**Calculated work function, density of states near the Fermi level and maximum atomic spin moment for films that contain palladium**

Each row is one of 11 films that contain palladium, with its calculated work function, density of states near the Fermi level and maximum atomic spin moment. The method was LDA, and the program was SIESTA. All crystal structures had been relaxed with PBEsol before these calculations.

| crystal | crystal structure | film | work function (eV) | DOS within 0.2 eV of the Fermi level (states/eV per atom) | max. spin moment of an atom (μB) |
|---|---|---|---|---|---|
| Ni3Pd(110) | Pmmm | 6.2 Å | 5.4 | 1.9 | 0.770 |
| NiPd(10-10) | P-3m1 | 9.2 Å | 5.3 | 1.7 | 0.781 |
| Fe2PdPt(110) | Pmmm | 6.5 Å | 5.1 | 0.9 | 3.067 |
| Co4Pd2Ir(100) | – | 10 Å, Ir at the surface | 5.1 | 1.2 | 1.801 |
| FeCo2Pd2(001) | C2/m | 10.4 Å | 4.8 | 1.0 | 2.846 |
| CrCo2Pd3O6(010) | C2/m | 12.8 Å | 4.8 | 0.5 | 2.424 |
| MnFeNiPd(110) | Pmm2 | 4.3 Å | 4.8 | 0.9 | 3.768 |
| CoPd(11-20) | R-3m | 9.2 Å | 4.6 | 1.3 | 1.991 |
| Fe3CoNiPd(010) | Amm2 | 7.3 Å | 4.6 | 1.1 | 2.959 |
| FePd(11-20) | R-3m | 5.3 Å | 4.6 | 0.9 | 3.113 |
| Co3Pd(100) | Imm2 | 5.1 Å | 4.5 | 1.3 | 1.913 |

Maximum atomic spin moment and density of states near the Fermi level run in opposite directions, as a rule. A larger maximum atomic spin moment mostly comes with a lower density of states near the Fermi level. One exception is Fe2PdPt(110). Its maximum atomic spin moment is larger than that of CrCo2Pd3O6(010), 3.067 μB against 2.424 μB. Yet its density of states near the Fermi level is higher, 0.9 states/eV per atom against 0.5 states/eV per atom. The mean maximum atomic spin moment is 3.151 μB for the 5 crystals that contain iron, and 1.613 μB for the rest. The maximum atomic spin moment of MnFeNiPd(110) is the largest here, at 3.768 μB. That of Ni3Pd(110) is the smallest, at 0.770 μB.